Here are 14 crystals of space group R32 that contain silicon. The columns show volume per atom and formation energy. These are calculated values. The method is PBEsol, and the program is VASP.

```
crystal    volume per atom (Å³)  formation energy (eV/atom)
Si5Sn                      17.3                       0.349
Hf3Nb3Si2                  17.5                      −0.332
Zr3Mo3Si2                  16.6                      −0.337
Nb3Cr3Si2                  13.7                      −0.343
Ta3Nb3Si2                  16.3                      −0.361
Nb3V3Si2                   14.4                      −0.421
Ba3SrSi8                   24.2                      −0.429
V3Cr3Si2                   11.8                      −0.517
CuSiO3                      8.7                      −1.764
SnSiO3                     11.2                      −1.769
CdSiO3                     10.2                      −1.924
ZnSiO3                      8.9                      −2.176
MgSiO3                      8.7                      −2.767
SiO2                       16.2                      −2.858
```

Nb3V3Si2 and Ba3SrSi8 have nearly the same formation energy: −0.421 eV/atom and −0.429 eV/atom. Their volume per atom differs clearly: 14.4 Å³ and 24.2 Å³. The volume per atom tends to follow the formation energy. Crystals whose formation energy is higher mostly have a volume per atom that is larger.

Not every pair fits. CuSiO3 has the higher formation energy, −1.764 eV/atom compared with −2.858 eV/atom for SiO2. Its volume per atom, 8.7 Å³, is smaller than the 16.2 Å³ of SiO2. A further exception follows. For Zr3Mo3Si2, the formation energy is −0.337 eV/atom. For Ba3SrSi8, it is −0.429 eV/atom. So Zr3Mo3Si2 has the higher formation energy. But the volume per atom of Zr3Mo3Si2 is smaller, at 16.6 Å³ against 24.2 Å³ for Ba3SrSi8.